## Crystals that contain tellurium compared by density, mean nearest-neighbour distance and formation energy

The table below gives the calculated density, mean nearest-neighbour distance and formation energy of 11 crystals that contain tellurium, obtained with PET-OMAD-S in UPET 0.3.1.

| crystal | structure | density (g/cm³) | mean nearest-neighbour distance (Å) | formation energy (eV/atom) |
|---|---|---|---|---|
| GeSb2Te4 | I-4m2 | 6.42 | 2.959 | -0.007 |
| ZnPbTe2 | R-3m | 7.96 | 2.948 | -0.251 |
| YTe | zinc blende | 4.64 | 2.930 | -0.892 |
| Cd3TeSe2 | Immm | 7.21 | 2.809 | -0.386 |
| ScTe | wurtzite | 4.42 | 2.785 | -0.717 |
| Mg2Hg2Te3Se | Cm | 5.88 | 2.710 | -0.535 |
| GaInTeSe | Ima2 | 6.08 | 2.691 | -0.357 |
| ZnCdTe2 | I-42d | 5.81 | 2.680 | -0.389 |
| Zn3Hg3Te5Se | P3m1 | 6.93 | 2.657 | -0.257 |
| ZnTe | P6_3mc | 5.72 | 2.629 | -0.403 |
| PtTeSe | P-3m1 | 10.14 | 2.613 | -0.379 |

- PtTeSe has the highest density in the table (10.14 g/cm³), and ScTe the lowest density (4.42 g/cm³).
- The formation energy generally follows the density: where one is higher, the other is usually higher.
- The tendency does not hold for PtTeSe against GeSb2Te4: the density is higher for PtTeSe (10.14 g/cm³ against 6.42 g/cm³), whereas its formation energy is lower (-0.379 eV/atom against -0.007 eV/atom).
- Cd3TeSe2 and GaInTeSe are a further exception: Cd3TeSe2 has the higher density (7.21 g/cm³ against 6.08 g/cm³), yet its formation energy is lower (-0.386 eV/atom against -0.357 eV/atom).

Whether each of these crystals can actually be made is not something these calculations show. Some exist only on paper.